The table below gives density, effective hole mass, minimum optical phonon frequency and effective electron mass for 8 crystals that contain calcium. All values were obtained from r2SCAN+D3(BJ)-ATM calculations carried out in the unnamed code.

\begin{tabular}{lrrrr}
\hline
crystal & density (g/cm³) & hole mass (mₑ) & min. optical phonon at Γ (cm⁻¹) & electron mass (mₑ) \\
\hline
CaAlNO (Pmc2\_1) & 3.053 & 1.2 & 130.1 & 0.387 \\
CaAlAsO (P6\_3mc) & 3.581 & 0.3 & 80.3 & 0.322 \\
CaCdSn2P4 (I-4) & 3.964 & 0.3 & 61.7 & 0.142 \\
CaGaAsO (P6\_3mc) & 4.474 & 0.2 & 59.6 & 0.289 \\
SrCa2As2 (P-3m1) & 3.504 & 0.6 & 100.0 & 0.711 \\
CaInAsO (P6\_3mc) & 4.856 & 0.3 & 51.3 & 0.177 \\
CaZnC2O6 (R-3) & 3.525 & 2.3 & 130.3 & 1.014 \\
CaCl2 (R-3m) & 2.236 & 1.3 & 169.3 & 0.914 \\
\hline
\end{tabular}

In general, the minimum optical phonon frequency is lower where the density is higher, with some exceptions. Compared with CaAlNO, CaZnC2O6 has a higher density (3.525 g/cm³ versus 3.053 g/cm³) but a minimum optical phonon frequency that is higher (130.3 cm⁻¹ versus 130.1 cm⁻¹), contrary to the general tendency.